Computed Poisson's ratio, volume per atom and shear modulus for crystals of three elements

Below are 14 crystals of three elements, each with its Poisson's ratio, volume per atom and shear modulus as calculated with PET-OMat-S in UPET.

```
crystal       structure  Poisson's ratio  volume per atom (Å³)  shear modulus (GPa)
FeCoB2             Amm2             0.28                 7.858               144.62
Cr2WSi6            C222             0.24                12.548               132.70
Nb2MoSi6           Immm             0.20                14.429               131.34
Al3Co8Si5            P1             0.27                11.251               107.27
Nb2W3Mo2           C2/m             0.33                16.578                94.96
Hf2Ti2N3            R3m             0.30                12.072                92.41
TaGeC2             P3m1             0.32                13.290                73.59
TiCoBi     half-Heusler             0.30                18.292                58.12
Ti2Ni3S2           R-3m             0.33                13.548                50.55
Al5As2N3          I-4m2             0.32                14.733                49.56
NbGa2Ru           I-4m2             0.41                15.465                30.50
Li2SeS           P6_3mc             0.30                17.928                15.93
MgMnSe2           P-4m2             0.37                26.262                13.23
Ca2BiBr           P-6m2             0.41                34.456                 4.69
```

- Among the 3 crystals that contain silicon, the mean Poisson's ratio is 0.24, against 0.33 for all other entries.
- In general, the Poisson's ratio falls as the shear modulus rises, although not in every case.
- The tendency does not hold between Nb2W3Mo2 and Li2SeS: the shear modulus is 94.96 GPa for Nb2W3Mo2 and 15.93 GPa for Li2SeS, but the Poisson's ratio is 0.33 for Nb2W3Mo2 and 0.30 for Li2SeS, so Nb2W3Mo2 has the higher Poisson's ratio.